I ran PBE calculations in VASP for 14 crystals of four elements, and the table gives the resulting formation energies. Unlike the other columns, the mean atomic mass is taken from the formula rather than from any calculation.

| crystal | structure | formation energy (eV/atom) | mean atomic mass (u) |
|---|---|---|---|
| CoWMo2B3 | Cmcm | −0.488 | 66.73 |
| ZrSnPb2O6 | Fm-3m | −1.933 | 72.03 |
| Sn2Pb6Se7S | Imm2 | −0.528 | 129.09 |
| Mg2SiSnN4 | C2 | −0.724 | 31.43 |
| CdSnAsP | I2_12_12_1 | −0.118 | 84.25 |
| Ti4NiPt3Si8 | Pm | −0.491 | 66.26 |
| NbGe2Pb2C | P3m1 | 0.683 | 110.76 |
| Al4In4Bi7As | Imm2 | 0.017 | 131.56 |
| LiZr2SbO6 | P4/mmm | −2.350 | 40.71 |
| HfSi2SnO8 | P3 | −2.512 | 40.11 |
| AlNiRhIr | R3m | −0.230 | 95.20 |
| CrFePd2P2 | P-62m | −0.282 | 63.77 |
| Zr2Mo2Si3Ge | Pm | −0.312 | 66.40 |
| GaIn3As2N2 | Cmm2 | 0.081 | 74.01 |

HfSi2SnO8 shows the lowest formation energy (−2.512 eV/atom), and NbGe2Pb2C the highest (0.683 eV/atom). The formation energy and the mean atomic mass broadly rise together. Crystals with a higher formation energy mostly also have a higher mean atomic mass. Compare CrFePd2P2 with ZrSnPb2O6. The formation energy is −0.282 eV/atom for CrFePd2P2 and −1.933 eV/atom for ZrSnPb2O6, so it is higher for CrFePd2P2, yet the mean atomic mass of CrFePd2P2, 63.77 u, is lower than the 72.03 u of ZrSnPb2O6. The 3 crystals that contain oxygen have a mean formation energy of −2.265 eV/atom, against −0.217 eV/atom for the others.